Calculated values: substitution energy and distance to the site's neighbours of tin-doped crystals

The table below lists the substitution energy and distance to the site's neighbours of 7 tin-doped crystals, calculated with PBE in GPAW.

| crystal | crystal structure | defect | substitution energy (eV) | mean distance to neighbours (Å) |
|---|---|---|---|---|
| GaCuI4 | I-4 | Sn-doped, cell of 30 atoms | 0.89 | 2.9367 |
| Zr2Ge2PCl | P4mm | Sn-doped, cell of 24 atoms | 0.85 | 2.8212 |
| NaAlGe | P4/nmm | Sn-doped, cell of 24 atoms | 0.29 | 2.8070 |
| GaCuSe2 | I-42d | Sn-doped, cell of 32 atoms | 1.24 | 2.7218 |
| Ga2SbAs | Pmm2 | Sn-doped, cell of 24 atoms | 1.09 | 2.6389 |
| GaS | – | Sn-doped, sheet, cell of 36 atoms | 1.85 | 2.6360 |
| Ga2NiS4 | – | Sn-doped, sheet, cell of 28 atoms | 1.73 | 2.5462 |

A larger distance to the site's neighbours tends to go with a lower substitution energy, although the relation is not strict. Against this tendency, the substitution energy of Sn-doped GaCuI4 is higher than that of Sn-doped NaAlGe, 0.89 eV as opposed to 0.29 eV, even though Sn-doped GaCuI4 has the larger distance to the site's neighbours of the two (2.9367 Å as opposed to 2.8070 Å).

Defect energies here are for neutral defects, with atoms exchanged with the pure elements.